## Results for crystals of three elements, maximum atomic spin moment, band gap on the k-point mesh and formation energy

For 10 crystals of three elements, maximum atomic spin moment, band gap on the k-point mesh and formation energy were computed with PBE+U, using VASP 6.6.1, and are collected below. Zero stands for any gap under 0.1 eV.

```
crystal	structure	max. spin moment of an atom (μB)	gap on the k-point mesh (eV)	formation energy (eV/atom)
Mn11ZnO16	C2	4.6	1.3	-2.037
EuMn4P12	Im-3	6.7	0.0	-0.454
KV3F10	P6_3mc	1.9	2.6	-3.050
Na2V9O19	C2/m	1.1	0.0	-2.412
K3CoO3	C2/m	2.9	1.9	-1.546
Ni2MoO6	P4_2/mnm	1.5	0.0	-1.365
Eu8Ga3Co	P6_3mc	6.8	0.0	-0.154
Ca4V2O7	Cmce	1.8	1.2	-2.939
Cs2Mn2O3	P2_1/c	4.5	2.1	-1.621
Gd2In5Au3	P-4m2	7.0	0.0	-0.311
```

Sorting by formation energy roughly sorts by maximum atomic spin moment as well, with a higher formation energy usually meaning a larger maximum atomic spin moment. Not every pair follows the tendency. The formation energy of Ni2MoO6 is higher than that of Mn11ZnO16 (−1.365 eV/atom versus −2.037 eV/atom), while its maximum atomic spin moment of 1.5 μB is smaller than the 4.6 μB of Mn11ZnO16.